Calculated values of formation energy, volume per atom and maximum atomic spin moment are given for 15 crystals of space group C2. The calculations used PBE+U in VASP. The mean atomic mass is not a calculated result but follows from the formula.

\begin{tabular}{lrrrr}
\hline
crystal & mean atomic mass (u) & formation energy (eV/atom) & volume per atom (Å³) & max. spin moment of an atom (μB) \\
\hline
Mn7CuPt2O12 & 46.8 & -1.55 & 12.65 & 4.6 \\
V3Mn9O16 & 32.3 & -2.14 & 11.94 & 4.6 \\
BaFeCoF7 & 38.5 & -3.06 & 13.87 & 4.4 \\
Li5FeSi2O8 & 17.2 & -2.65 & 10.84 & 4.2 \\
Cs2Fe4GeO9 & 44.1 & -1.77 & 20.99 & 4.2 \\
Na7Mn5O12 & 26.2 & -1.90 & 11.11 & 4.0 \\
SrMnNiF7 & 33.4 & -3.05 & 12.95 & 3.8 \\
VCr2GaO6 & 32.1 & -2.36 & 10.35 & 3.0 \\
CaYCo4O7 & 36.7 & -2.08 & 12.91 & 2.8 \\
Ca2Co2CuO5 & 34.2 & -1.98 & 11.97 & 2.7 \\
NaNbVO4 & 33.0 & -2.49 & 13.01 & 2.6 \\
La8Co4O17 & 55.8 & -3.04 & 13.45 & 2.6 \\
Mn2Pb3O8 & 66.1 & -1.50 & 16.09 & 2.0 \\
Ba3V2Ge4O14 & 44.7 & -2.62 & 14.88 & 1.9 \\
Li2TiNi2O5 & 25.9 & -2.27 & 9.06 & 1.8 \\
\hline
\end{tabular}

The mean maximum atomic spin moment is 4.3 μB over the 3 crystals that contain iron and 3.0 μB over the remainder. The data show no evident relation between the maximum atomic spin moment and the mean atomic mass.